This table gives calculated values of defect formation energy, maximum shift of a host atom and outward shift of the neighbours for 11 carbon vacancies. The calculations were done with r2SCAN in VASP.

| crystal | crystal structure | defect | defect formation energy (eV) | max. shift of a host atom (Å) | mean outward shift of neighbours (Å) |
|---|---|---|---|---|---|
| TiVC2 | R-3m | C vacancy, cell of 27 atoms | 0.23 | 0.13 | 0.1 |
| NbSi3C4 | R3m | C vacancy (site 2 of 4), cell of 31 atoms | 1.01 | 0.18 | -0.1 |
| SiC | Cm | C vacancy (next to 3 C), cell of 29 atoms | 1.11 | 0.43 | 0.4 |
| Nb2PC | P6_3/mmc | C vacancy, cell of 31 atoms | 1.42 | 0.06 | 0.1 |
| BaC2S2N2 | C2/c | C vacancy, cell of 27 atoms | 1.94 | 1.06 | -0.2 |
| Si5PbC6 | Pm | C vacancy (site 1 of 6), cell of 23 atoms | 2.14 | 0.56 | 0.2 |
| W4MoC5 | Cm | C vacancy (site 4 of 5), cell of 29 atoms | 2.80 | 0.05 | 0.0 |
| Si7SnC8 | Cm | C vacancy (site 8 of 8), cell of 31 atoms | 2.88 | 0.55 | 0.0 |
| SrHfB2C2 | P-3m1 | C vacancy, cell of 23 atoms | 3.16 | 0.12 | 0.1 |
| Si5SnC6 | P31m | C vacancy (site 3 of 3), cell of 35 atoms | 3.92 | 0.48 | 0.0 |
| Si2PbC3 | P3m1 | C vacancy (site 4 of 6), cell of 35 atoms | 4.20 | 0.35 | 0.0 |

For these crystals, the maximum shift of a host atom and the outward shift of the neighbours do not appear to be related in any clear way.

The defects are neutral, and their energies are for atoms exchanged with the pure elements.